**Calculated values: ionisation energy and minimum direct gap of films with (10-10) faces**

Calculations with LDA in VASP supplied the ionisation energy and minimum direct gap of the 8 films with (10-10) faces shown in the table. Before these calculations, the structures had been relaxed using r2SCAN.

```
crystal	crystal structure	film	ionisation energy (eV)	minimum direct gap (eV)
LiAgCl2(10-10)	R-3m	5.4 Å	6.2	2.22
CdS(10-10)	wurtzite	14.3 Å	6.2	1.21
CsCdBr3(10-10)	P6_3/mmc	6.6 Å	5.9	3.04
ZnPbSeS(10-10)	P6_3mc	10.2 Å	5.5	1.27
Ga6SbAs5(10-10)	P31m	18.2 Å	4.9	0.57
GeSn(10-10)	wurtzite	7.5 Å, H-capped	4.6	0.70
SiGe(10-10)	wurtzite	16.9 Å, H-capped	4.4	0.54
ZrHfC2(10-10)	R-3m	3.8 Å	3.9	0.43
```

On the whole, the minimum direct gap increases with the ionisation energy, though the trend admits exceptions. One departure from the trend concerns CdS(10-10) and CsCdBr3(10-10). The ionisation energy is 6.2 eV for CdS(10-10) and 5.9 eV for CsCdBr3(10-10), while the minimum direct gap is 1.21 eV and 3.04 eV respectively, so the minimum direct gap of CdS(10-10) is smaller.